### Minimum direct gaps in a set of crystals of space group C2/m that contain oxygen

The table below lists minimum direct gaps for 12 crystals of space group C2/m that contain oxygen, calculated with PBEsol in SIESTA. Structural relaxation was done beforehand with PBE. The mean atomic mass needs no calculation, since it follows from the formula of each crystal.

| crystal | minimum direct gap (eV) | mean atomic mass (u) |
|---|---|---|
| ZnSnO3 | 0.553 | 46.42 |
| ScIn3Cu4O8 | 0.668 | 48.22 |
| In2Ge2O7 | 1.562 | 44.26 |
| Zn2As2O7 | 2.046 | 35.69 |
| Y4NbBi2SbO14 | 2.118 | 55.10 |
| Mg3CdO4 | 2.493 | 31.17 |
| In2Si2O7 | 2.498 | 36.16 |
| ZrTiO4 | 2.841 | 33.85 |
| Mg2ZnO3 | 3.057 | 27.00 |
| Ba2LaNbO6 | 3.068 | 60.25 |
| ZrHfO4 | 3.538 | 55.62 |
| Al4GeO8 | 3.571 | 23.73 |

Across these crystals, the minimum direct gap does not follow the mean atomic mass in any obvious way. The 3 crystals that contain indium have a mean minimum direct gap of 1.576 eV, the others one of 2.587 eV. Al4GeO8 has the largest minimum direct gap here, at 3.571 eV, and ZnSnO3 the smallest, at 0.553 eV. A pair close in mean atomic mass but not in minimum direct gap is Y4NbBi2SbO14 and ZrHfO4: mean atomic mass 55.10 u and 55.62 u, minimum direct gap 2.118 eV and 3.538 eV.